A table of crystals of three elements with their formation energy and volume per atom

We consider 11 crystals of three elements. Their formation energy and volume per atom, given in the table, are results of vdW-DF-cx calculations carried out in SIESTA 5.4.2. The mean atomic mass is given for reference. It is determined by the formula rather than by the calculations.

| crystal | structure | mean atomic mass (u) | formation energy (eV/atom) | volume per atom (Å³) |
|---|---|---|---|---|
| MgGeO2 | P4mm | 32.2 | -1.76 | 14.987 |
| MgSnO2 | P3m1 | 43.8 | -1.81 | 15.741 |
| CrSbO3 | R3c | 44.4 | -1.67 | 11.621 |
| ReMoS4 | Cm | 68.4 | -0.80 | 17.339 |
| SnPbO3 | P4/mbm | 74.8 | -1.57 | 13.906 |
| Ta2VN3 | P-6 | 75.8 | -1.49 | 10.646 |
| Cs5NaSe3 | P-62m | 102.7 | -1.18 | 41.775 |
| Sc2SnTe4 | R3m | 102.7 | -0.95 | 30.309 |
| SnTeSe | P-3m1 | 108.4 | -0.17 | 29.348 |
| In3SbTe6 | R3m | 123.2 | -0.24 | 31.491 |
| HgPbTe2 | R-3m | 165.7 | -0.25 | 30.778 |

A higher formation energy is generally accompanied by a higher mean atomic mass in this table. The tendency does not hold in every case. Compare ReMoS4 and Ta2VN3: the former has the higher formation energy (-0.80 eV/atom against -1.49 eV/atom), but its mean atomic mass is lower (68.4 u against 75.8 u). SnTeSe and HgPbTe2 provide another counterexample. With -0.17 eV/atom against -0.25 eV/atom, SnTeSe has the higher formation energy of the two, but its mean atomic mass, 108.4 u, is lower than the value of 165.7 u for HgPbTe2. For the 4 crystals that contain tellurium, the mean formation energy amounts to -0.40 eV/atom, compared with -1.47 eV/atom for the remainder of the table.